## Calculated distance to the site's neighbours and change in volume per atom of point defects in crystals that contain sulfur

The distance to the site's neighbours and change in volume per atom of 13 point defects in crystals that contain sulfur were obtained from PBE+D3(BJ) calculations performed with VASP and are collected in the table.

```
crystal     crystal structure                                                              defect  mean distance to neighbours (Å)  change in volume (%)
VW2MoS8                  Pmm2                                          Al-doped, cell of 24 atoms                            2.402                 1.129
ReMo3S8                  Pmm2                                          Ta-doped, cell of 24 atoms                            2.434                −0.128
Ti2Sn2SeS7               P3m1                                          Ta-doped, cell of 36 atoms                            2.455                −0.392
TaWSe2S2                P-6m2                                          Ga-doped, cell of 24 atoms                            2.498                 0.711
TaMoS4                  P-6m2                      25% Cl, −1% biaxial strain in the (0001) plane                            2.516                 1.921
Sn2SeS3                  P3m1  Ga-doped, +1% biaxial strain in the (0001) plane, cell of 24 atoms                            2.524                −4.071
WMoTe2S2                 P3m1                                          Se-doped, cell of 24 atoms                            2.545                 1.059
SnSeS                    C2/m                                                              25% Nb                            2.567                −2.546
ZrSnSeS3                 P3m1                                          Bi-doped, cell of 24 atoms                            2.715                 1.412
Al4TeSe2S                P3m1                                          Bi-doped, cell of 32 atoms                            2.762                 1.771
MoSeS                  P6_3mc                                          Bi-doped, cell of 24 atoms                            2.848                 3.851
ZrHf2SeS5                P3m1                                           I-doped, cell of 36 atoms                            2.917                 0.848
ZrTiSe2S2               P-3m1                                          Bi-doped, cell of 24 atoms                            3.079                 0.174
```

From the values obtained, no clear connection between the distance to the site's neighbours and the change in volume per atom is found. The mean distance to the site's neighbours is 2.904 Å for the 3 crystals that contain zirconium and 2.555 Å for those that do not.